**Computed band gap, ionisation energy and electron affinity for a set of films with (010) faces**

Using GPAW at the SCAN level, we have calculated the band gap, ionisation energy and electron affinity of 8 films with (010) faces. The results are collected in the table below. Structural relaxation was carried out beforehand at the PBE level.

```json
[
  {"crystal": "Ga3AsP2(010)", "crystal structure": "Imm2", "film": "11.8 Å", "band gap (eV)": 1.23, "ionisation energy (eV)": 5.385, "electron affinity (eV)": 4.16},
  {"crystal": "AlGa4P5(010)", "crystal structure": "Imm2", "film": "9.7 Å", "band gap (eV)": 1.27, "ionisation energy (eV)": 5.740, "electron affinity (eV)": 4.47},
  {"crystal": "GaIn2SbAs2(010)", "crystal structure": "Imm2", "film": "6.5 Å", "band gap (eV)": 0.43, "ionisation energy (eV)": 4.679, "electron affinity (eV)": 4.24},
  {"crystal": "YF3(010)", "crystal structure": "Pnma", "film": "10.4 Å", "band gap (eV)": 7.88, "ionisation energy (eV)": 9.633, "electron affinity (eV)": 1.75},
  {"crystal": "Ga3AlAs4(010)", "crystal structure": "Cm", "film": "6.1 Å", "band gap (eV)": 1.10, "ionisation energy (eV)": 5.585, "electron affinity (eV)": 4.48},
  {"crystal": "Al3GaAs3P(010)", "crystal structure": "Cm", "film": "10.0 Å", "band gap (eV)": 1.13, "ionisation energy (eV)": 5.580, "electron affinity (eV)": 4.45},
  {"crystal": "Ga3Sb2P(010)", "crystal structure": "Imm2", "film": "12.7 Å", "band gap (eV)": 0.35, "ionisation energy (eV)": 4.684, "electron affinity (eV)": 4.33},
  {"crystal": "Al2GaAs2P(010)", "crystal structure": "Imm2", "film": "18.0 Å", "band gap (eV)": 1.32, "ionisation energy (eV)": 5.517, "electron affinity (eV)": 4.20}
]
```

On the whole, the data show a positive tendency, with a larger band gap mostly found alongside a higher ionisation energy. Comparing Ga3AlAs4(010) with Ga3AsP2(010) illustrates a departure from the trend. With an ionisation energy of 5.585 eV against 5.385 eV, Ga3AlAs4(010) might be expected to follow the pattern, yet its band gap of 1.10 eV is smaller than the 1.23 eV found for Ga3AsP2(010). Among the 5 crystals that contain arsenic, the mean band gap is 1.04 eV. The remaining crystals have a mean of 3.17 eV. Across the table, the band gap spans from 0.35 eV in Ga3Sb2P(010) up to 7.88 eV in YF3(010).